Data for crystals of four elements: Young's modulus, Poisson's ratio and bulk modulus

For 10 crystals of four elements, the Young's modulus, Poisson's ratio and bulk modulus were calculated with HSE12s, using the unnamed code. The values are given in the table below.

```
crystal	Young's modulus (GPa)	Poisson's ratio	bulk modulus (GPa)
Al4Co2RhRu (I4/mmm)	363.3	0.22	214
LiCoIrSi (F-43m)	348.4	0.24	223
Al4Co2AgRu (I4/mmm)	279.1	0.24	182
Ga2Cu2Te3S (C2)	73.3	0.28	56
GaCuTeS (Cc)	80.2	0.28	62
Ga2Cu2TeS3 (C2)	85.9	0.29	68
YScAg2S4 (Cmm2)	91.4	0.29	73
AlGaCu2O4 (R-3m)	193.7	0.32	184
AlGaAu2O4 (R-3m)	195.4	0.33	194
AlGaAg2O4 (R-3m)	152.4	0.35	171
```

A higher Young's modulus tends to go with a higher bulk modulus in this table. This does not hold for Al4Co2RhRu and LiCoIrSi. The Young's modulus of Al4Co2RhRu is higher (363.3 GPa against 348.4 GPa), but its bulk modulus is lower (214 GPa against 223 GPa).